The table below covers 10 crystals of two elements. The minimum direct gap, mean nearest-neighbour distance, density and formation energy in it were calculated with HSE06, using VASP.

| crystal | structure | minimum direct gap (eV) | mean nearest-neighbour distance (Å) | density (g/cm³) | formation energy (eV/atom) |
|---|---|---|---|---|---|
| HfO2 | Pca2_1 | 6.268 | 2.052 | 10.7 | −3.73 |
| GeO2 | P4_12_12 | 5.516 | 1.736 | 3.7 | −1.74 |
| MgS | wurtzite | 4.530 | 2.448 | 2.1 | −1.56 |
| ZnS | wurtzite | 3.359 | 2.349 | 4.0 | −0.94 |
| CdS | wurtzite | 2.197 | 2.550 | 4.7 | −0.75 |
| CdTe | P6_422 | 0.947 | 2.869 | 6.4 | −0.47 |
| InAs | wurtzite | 0.470 | 2.641 | 5.5 | −0.37 |
| GeS2 | P4_12_12 | 3.462 | 2.201 | 3.1 | −0.31 |
| HgS | wurtzite | 0.459 | 2.565 | 7.4 | −0.21 |
| Ag3P | ReO3 type | 1.998 | 2.406 | 5.3 | 0.11 |

Now compare minimum direct gap with formation energy: crystals with a larger minimum direct gap mostly have a lower formation energy. Not every crystal fits, though. GeS2 has a minimum direct gap of 3.462 eV against 2.197 eV for CdS, but its formation energy, at −0.31 eV/atom, is higher than the −0.75 eV/atom of CdS. We can write down one more exception with Ag3P and InAs. The minimum direct gap is larger for Ag3P, 1.998 eV compared with 0.470 eV for InAs. For formation energy, though, the value of Ag3P, 0.11 eV/atom, is higher than the value of InAs, −0.37 eV/atom. Among these crystals, Ag3P has the highest formation energy, 0.11 eV/atom, while HfO2 has the lowest, −3.73 eV/atom.